**Lattice parameter a, band gap and maximum zone-centre phonon frequency without LO shift calculated for crystals of space group Pmn2_1**

Using the unnamed code with rVV10, we computed the lattice parameter a, band gap and maximum zone-centre phonon frequency without LO shift of 9 crystals of space group Pmn2_1. The results are listed in the table. The mean atomic mass in the table was not a result of the calculations but followed directly from the formula of each crystal.

```
crystal  a (Å)  mean atomic mass (u)  band gap (eV)  max. phonon at Γ, no LO shift (cm⁻¹)
WSe2      3.36                   114           0.00                                   281
SnO       3.41                    67           1.44                                   464
GeSnTe2   4.40                   112           0.20                                   164
Ge2BrN    3.51                    60           0.97                                   562
MoTeSe    3.43                   101           0.00                                   295
GeSnO2    3.29                    56           1.45                                   610
Ge2SeS    3.83                    64           1.02                                   285
WMoO6     3.75                    47           1.31                                  1011
GeSnS2    3.90                    64           0.90                                   294
```

The 3 crystals that contain oxygen had a mean band gap of 1.40 eV, while the mean for the remaining crystals was 0.52 eV. When the crystals were compared, those with a higher mean atomic mass mostly had a smaller band gap. This did not hold for SnO and Ge2BrN. The mean atomic mass of SnO was higher, 67 u against 60 u, yet its band gap was larger, 1.44 eV against 0.97 eV.